This table lists the work function, surface energy and density of states near the Fermi level of 12 films with (100) faces that contain oxygen, which I calculated with PBEsol in Quantum ESPRESSO.

| crystal | crystal structure | film | work function (eV) | surface energy (J/m²) | DOS within 0.2 eV of the Fermi level (states/eV per atom) |
|---|---|---|---|---|---|
| VGeO4(100) | Cmmm | 9.5 Å | 6.39 | 1.09 | 0.301 |
| TiCrO4(100) | Cmmm | 9.6 Å | 6.30 | 0.93 | 0.386 |
| IrO2(100) | rutile | 17.9 Å | 6.09 | 2.25 | 0.657 |
| TiVO4(100) | Cmmm | 9.7 Å | 5.91 | 0.74 | 0.351 |
| RuO2(100) | P4_2/mnm | 11.2 Å | 5.67 | 1.66 | 0.588 |
| RuWO4(100) | Cmmm | 10.1 Å | 5.59 | 1.70 | 0.613 |
| VO2(100) | P4_2/mnm | 4.5 Å | 5.41 | 0.83 | 0.392 |
| IrWO4(100) | P-42_1m | 4.6 Å | 5.31 | 1.38 | 0.785 |
| NbRuO4(100) | Cmmm | 9.7 Å | 4.77 | 1.23 | 0.806 |
| HfVO4(100) | P-42_1m | 4.7 Å | 4.67 | 1.08 | 0.474 |
| TaWO4(100) | Cmmm | 14.0 Å | 4.49 | 1.46 | 0.461 |
| Ba2CuO3(100) | Immm | 7.6 Å | 1.94 | 0.98 | 0.223 |

Crystals with a higher density of states near the Fermi level mostly have a higher surface energy as well. This does not hold for VO2(100) and VGeO4(100): VO2(100) has the higher density of states near the Fermi level of the two, 0.392 states/eV per atom against 0.301 states/eV per atom, and still the lower surface energy, 0.83 J/m² against 1.09 J/m². Averaged over the 3 crystals that contain ruthenium, the density of states near the Fermi level is 0.669 states/eV per atom. For the rest it is 0.448 states/eV per atom.